Using GPAW 26.7.0 and LDA, we obtained the formation energy and density of states near the Fermi level of 10 crystals that contain tantalum, listed in the table that follows.

```json
[
  {"crystal": "TaMo4", "structure": "I4/m", "formation energy (eV/atom)": -0.11, "DOS within 0.2 eV of the Fermi level (states/eV per atom)": 0.48},
  {"crystal": "TaCo4Ni2Mo", "structure": "Amm2", "formation energy (eV/atom)": -0.26, "DOS within 0.2 eV of the Fermi level (states/eV per atom)": 0.85},
  {"crystal": "TaMoC2", "structure": "R-3m", "formation energy (eV/atom)": -0.31, "DOS within 0.2 eV of the Fermi level (states/eV per atom)": 0.42},
  {"crystal": "TaAlCuPt", "structure": "F-43m", "formation energy (eV/atom)": -0.40, "DOS within 0.2 eV of the Fermi level (states/eV per atom)": 0.49},
  {"crystal": "Ti3TaSi2Ge2", "structure": "Pmmm", "formation energy (eV/atom)": -0.47, "DOS within 0.2 eV of the Fermi level (states/eV per atom)": 0.61},
  {"crystal": "Ta2S5", "structure": "I4/mmm", "formation energy (eV/atom)": -0.58, "DOS within 0.2 eV of the Fermi level (states/eV per atom)": 0.42},
  {"crystal": "YTaC2", "structure": "R-3m", "formation energy (eV/atom)": -0.59, "DOS within 0.2 eV of the Fermi level (states/eV per atom)": 0.17},
  {"crystal": "TaC", "structure": "rock salt", "formation energy (eV/atom)": -0.69, "DOS within 0.2 eV of the Fermi level (states/eV per atom)": 0.30},
  {"crystal": "TaNb2P3", "structure": "P-6m2", "formation energy (eV/atom)": -1.09, "DOS within 0.2 eV of the Fermi level (states/eV per atom)": 0.22},
  {"crystal": "Ta2MoN3", "structure": "P-6m2", "formation energy (eV/atom)": -1.26, "DOS within 0.2 eV of the Fermi level (states/eV per atom)": 0.37}
]
```

On the whole, the formation energy rises with the density of states near the Fermi level. The trend does not hold for Ta2MoN3 and YTaC2. Although the density of states near the Fermi level of Ta2MoN3 is higher (0.37 states/eV per atom versus 0.17 states/eV per atom), its formation energy (−1.26 eV/atom) is lower than that of YTaC2 (−0.59 eV/atom).